Computed density of states near the Fermi level and formation energy for a set of crystals of space group P-62m that contain nickel

This step of the workflow collects the density of states near the Fermi level and formation energy of 7 crystals of space group P-62m that contain nickel, each calculated with r2SCAN using VASP 6.6.1.

```json
[
  {"crystal": "Zr6Ga2Ni", "DOS within 0.2 eV of the Fermi level (states/eV per atom)": 1.1, "formation energy (eV/atom)": -0.4551},
  {"crystal": "NiRuSi", "DOS within 0.2 eV of the Fermi level (states/eV per atom)": 1.0, "formation energy (eV/atom)": -0.3491},
  {"crystal": "ThInNi", "DOS within 0.2 eV of the Fermi level (states/eV per atom)": 0.5, "formation energy (eV/atom)": -0.5331},
  {"crystal": "ZrAlNi", "DOS within 0.2 eV of the Fermi level (states/eV per atom)": 0.5, "formation energy (eV/atom)": -0.6870},
  {"crystal": "TiGaNi", "DOS within 0.2 eV of the Fermi level (states/eV per atom)": 0.6, "formation energy (eV/atom)": -0.5906},
  {"crystal": "ZnNiAg", "DOS within 0.2 eV of the Fermi level (states/eV per atom)": 0.4, "formation energy (eV/atom)": 0.1258},
  {"crystal": "LaZnNi", "DOS within 0.2 eV of the Fermi level (states/eV per atom)": 0.7, "formation energy (eV/atom)": -0.3678}
]
```

At 1.1 states/eV per atom, the density of states near the Fermi level of Zr6Ga2Ni is the highest in this set, while ZnNiAg has the lowest density of states near the Fermi level, 0.4 states/eV per atom. In this table, the formation energy and the density of states near the Fermi level show no clear relation to each other.